Defect formation energy and maximum shift of a host atom across a set of point defects in crystals that contain nitrogen

For 18 point defects in crystals that contain nitrogen I calculated the defect formation energy and maximum shift of a host atom with PET-MAD-S 1.6, using UPET. The results are in the table.

```
crystal	crystal structure	defect	defect formation energy (eV)	max. shift of a host atom (Å)
TaNb4N5	P-6m2	Nb-on-Ta antisite, cell of 40 atoms	-0.05	0.015
AlGaAsN	P3m1	H interstitial, cell of 37 atoms	0.01	0.796
NbN	WC type	Nb vacancy, cell of 35 atoms	0.15	0.140
Zr2NbMoN4	Pmm2	H interstitial, cell of 33 atoms	0.77	0.078
AlInSbN	R3m	Al-on-Sb antisite, cell of 28 atoms	1.02	0.603
HfNb3N4	Imm2	Nb-on-Hf antisite, cell of 32 atoms	1.29	0.018
Ti2CN	R-3m	H interstitial, cell of 29 atoms	1.36	0.105
Zr3N2	R-3c	Zr vacancy, cell of 29 atoms	1.44	0.250
Ga4P3N	P-43m	P-on-Ga antisite, cell of 32 atoms	1.61	0.514
AlGaPN	Pmm2	Ga-on-P antisite, cell of 32 atoms	1.93	0.412
Nb2W2CN3	Pm	N vacancy (site 3 of 3), cell of 23 atoms	2.02	0.074
HfMoN2	P-6m2	Hf vacancy, cell of 31 atoms	2.22	0.270
Nb2WCN2	P3m1	N vacancy (next to 3 Nb and 3 W), cell of 23 atoms	2.83	0.021
ZrTiCN	P4/mmm	N vacancy, cell of 31 atoms	3.06	0.146
Ti3InN4	Pm-3m	N vacancy (next to 6 Ti), cell of 31 atoms	3.59	0.101
Nb5C2N3	P-6m2	N vacancy (site 2 of 2), cell of 39 atoms	3.78	0.031
Hf8C3N5	C2/m	Hf vacancy (site 2 of 4), cell of 31 atoms	4.49	0.162
Ge2SiN4	Imma	Si vacancy, cell of 27 atoms	8.98	0.645
```

There was no clear trend between the maximum shift of a host atom and the defect formation energy in this set. These were neutral defects, and the energies assumed atoms exchanged with the pure elements.